Listed here are 14 films that contain barium with their ionisation energy, minimum direct gap, electron affinity and surface energy, all calculated at the PBE level using VASP.

| crystal | crystal structure | film | ionisation energy (eV) | minimum direct gap (eV) | electron affinity (eV) | surface energy (J/m²) |
|---|---|---|---|---|---|---|
| BaF2(111) | fluorite | 3.6 Å | 7.1 | 5.619 | 1.47 | 0.306 |
| BaSrZr2O6(100) | I-42m | 11.8 Å | 5.8 | 3.605 | 2.23 | 1.017 |
| Ba2CaMoO6(110) | Fm-3m | 12.0 Å | 4.9 | 2.210 | 2.86 | 0.803 |
| Ba2LaTaO6(010) | C2/m | 12.3 Å | 4.9 | 2.320 | 2.56 | 0.995 |
| BaSe(110) | rock salt | 4.7 Å | 4.3 | 2.473 | 1.81 | 0.472 |
| Ba2PbO4(001) | I4/mmm | 13.4 Å | 4.0 | 1.455 | 2.59 | 0.526 |
| BaAl2Si2(010) | Pnma | 4.3 Å | 3.6 | 0.484 | 3.20 | 0.775 |
| BaGaCuP2(100) | I-4m2 | 7.9 Å | 3.6 | 0.271 | 3.37 | 0.530 |
| Ba2AgAuBi2(11-20) | P-6m2 | 5.0 Å | 3.6 | 0.701 | 2.86 | 0.489 |
| Ba2TiO4(001) | I4/mmm | 20.2 Å | 3.2 | 1.945 | 1.37 | 0.338 |
| BaSrO2(110) | P4/mmm | 13.6 Å | 3.1 | 1.957 | 1.10 | 0.325 |
| Ba2PdO3(010) | Immm | 8.3 Å | 3.0 | 0.294 | 2.87 | 0.789 |
| Ba3Zn2As4(010) | C2/m | 4.5 Å | 2.7 | 0.450 | 2.28 | 0.566 |
| BaLiBi(10-10) | P-62m | 21.8 Å | 2.6 | 0.431 | 2.18 | 0.519 |

The minimum direct gap ranges from 0.271 eV for BaGaCuP2(100) to 5.619 eV for BaF2(111). The ionisation energy generally follows the minimum direct gap: where one is larger, the other is usually higher. The tendency does not hold for BaSrO2(110) against BaAl2Si2(010): the minimum direct gap is larger for BaSrO2(110) (1.957 eV against 0.484 eV), whereas its ionisation energy is lower (3.1 eV against 3.6 eV). Likewise, Ba3Zn2As4(010) has a larger minimum direct gap than BaGaCuP2(100) (0.450 eV and 0.271 eV respectively), although the ionisation energy of Ba3Zn2As4(010), 2.7 eV, is lower than that of BaGaCuP2(100), 3.6 eV.